Computed product of resistivity and mean free path and Fermi velocity for crystals that contain hafnium

The table that follows reports the product of resistivity and mean free path and Fermi velocity of 9 crystals that contain hafnium, each calculated with PBEsol in GPAW.

```
crystal	structure	resistivity × mean free path (×10⁻¹⁶ Ω m²)	mean Fermi velocity (×10⁵ m/s)
HfRh3	Cu3Au type	7.065	4.236
ZrHfCO	P4/mmm	8.380	7.692
HfTaC2	P4/mmm	9.729	7.978
HfB	Cmcm	10.991	4.136
ZrHfCN	P3m1	13.842	5.103
HfMoC	P3m1	18.325	2.183
HfNbN	P3m1	30.347	3.601
HfTiGe2	P4/mmm	33.574	3.508
ZrHfSiGe	P4/mmm	36.125	4.046
```

Crystals with a higher Fermi velocity tend to have a smaller product of resistivity and mean free path. Compare ZrHfSiGe with HfMoC. The Fermi velocity is higher for ZrHfSiGe (4.046 ×10⁵ m/s against 2.183 ×10⁵ m/s), but the product of resistivity and mean free path of ZrHfSiGe is larger (36.125 ×10⁻¹⁶ Ω m² against 18.325 ×10⁻¹⁶ Ω m²). HfTaC2 and HfRh3 likewise do not follow the pattern: with a Fermi velocity of 7.978 ×10⁵ m/s, HfTaC2 lies above HfRh3 at 4.236 ×10⁵ m/s, but the product of resistivity and mean free path of HfTaC2, 9.729 ×10⁻¹⁶ Ω m², is larger than the 7.065 ×10⁻¹⁶ Ω m² found for HfRh3.